This table lists the formation energy, density and volume per atom of 17 crystals of three elements, calculated with PBE in Quantum ESPRESSO. The mean atomic mass column comes straight from the chemical formula, not from the calculations.

| crystal | structure | formation energy (eV/atom) | density (g/cm³) | mean atomic mass (u) | volume per atom (Å³) |
|---|---|---|---|---|---|
| Zn7CdS8 | P3m1 | -0.782 | 4.1 | 51.7 | 20.81 |
| AlCuTe2 | R-3m | -0.134 | 6.3 | 86.4 | 22.72 |
| MgCu2S2 | P-4m2 | -0.557 | 4.1 | 43.1 | 17.56 |
| Ti3SiC2 | P6_3/mmc | -0.889 | 4.5 | 32.6 | 12.08 |
| La2Se2S | P-6m2 | -1.810 | 4.4 | 93.6 | 35.21 |
| TaNbP2 | C2 | -1.000 | 8.7 | 84.0 | 15.95 |
| Na2PtH4 | I4/mmm | -0.377 | 4.3 | 35.0 | 13.38 |
| BiAsO4 | Cmmm | -0.948 | 7.2 | 58.0 | 13.37 |
| NbFeB | P-62m | -0.563 | 8.0 | 53.2 | 10.99 |
| Ca2Hg3Sn | R-3m | -0.353 | 8.2 | 133.4 | 26.96 |
| PtWMo2 | P4/mmm | -0.066 | 15.1 | 142.7 | 15.65 |
| Na2Hf3Cl8 | R-3m | -1.426 | 4.9 | 66.5 | 22.69 |
| CuAgS2 | P2_1/c | -0.064 | 5.0 | 58.9 | 19.42 |
| In4AsP3 | Cm | -0.232 | 4.8 | 78.4 | 27.15 |
| CoAuSi2 | Pmn2_1 | -0.108 | 9.1 | 78.0 | 14.30 |
| RuMoS5 | I4mm | 0.132 | 2.7 | 51.0 | 31.17 |
| FeNiSn2 | P6/mmm | -0.103 | 8.1 | 88.0 | 17.96 |

At 15.1 g/cm³, the density of PtWMo2 is the highest density here. The lowest density is that of RuMoS5, at 2.7 g/cm³. The mean atomic mass and the density mostly move together, so a higher mean atomic mass usually means a higher density. La2Se2S and NbFeB go against the trend. With 93.6 u against 53.2 u, La2Se2S has the higher mean atomic mass, yet its density of 4.4 g/cm³ is lower than the 8.0 g/cm³ of NbFeB. Even with heavier atoms, La2Se2S ends up less dense than NbFeB. Each atom of La2Se2S takes up 35.21 Å³, while each atom of NbFeB takes up 10.99 Å³. Density is mean atomic mass divided by volume per atom, and the gap in volume is the larger effect. The 5 crystals that contain sulfur have a mean density of 4.1 g/cm³, the others one of 7.4 g/cm³. As usual with PBE, the volumes are likely slightly larger than measured and the densities slightly lower.